For each of 7 point defects in crystals that contain oxygen, the table gives outward shift of the neighbours, gap between filled and empty levels and maximum shift of a host atom. These are PBE results obtained with VASP 6.6.1.

| crystal | crystal structure | defect | mean outward shift of neighbours (Å) | gap between filled and empty levels (eV) | max. shift of a host atom (Å) |
|---|---|---|---|---|---|
| MgCdSn2O6 | R3 | Sn vacancy (site 1 of 2), cell of 39 atoms | 0.3 | 0.000 | 0.460 |
| Mg5ZnO6 | C2/m | O vacancy (next to 4 Mg and 2 Zn), cell of 23 atoms | 0.0 | 2.101 | 0.296 |
| NaCNO | R3m | Na vacancy, cell of 31 atoms | 0.2 | 0.000 | 0.271 |
| ZrHf2TiO8 | C2/m | Ti-on-Hf antisite, cell of 36 atoms | -0.1 | 2.500 | 0.189 |
| AlInCu2O4 | P-3m1 | Cu vacancy, cell of 31 atoms | 0.1 | 0.000 | 0.092 |
| SiGeO4 | P2_1/c | Ge-on-Si antisite, cell of 36 atoms | 0.1 | 2.585 | 0.089 |
| AlGa3O6 | Cm | Al-on-Ga antisite (site 3 of 3), cell of 30 atoms | -0.1 | 2.614 | 0.076 |

The gap between filled and empty levels of the Ge-on-Si antisite in SiGeO4 (2.585 eV) is close to that of the Al-on-Ga antisite in AlGa3O6 (2.614 eV). Their outward shifts of the neighbours differ clearly: 0.1 Å against -0.1 Å. Gap between filled and empty levels and outward shift of the neighbours tend to move in opposite directions: where gap between filled and empty levels is larger, outward shift of the neighbours is mostly smaller. One exception: the Ge-on-Si antisite in SiGeO4, with gap between filled and empty levels 2.585 eV, has an outward shift of the neighbours of 0.1 Å, while the O vacancy in Mg5ZnO6, with gap between filled and empty levels 2.101 eV, has 0.0 Å. So the Ge-on-Si antisite in SiGeO4 has the larger gap between filled and empty levels but its outward shift of the neighbours is larger.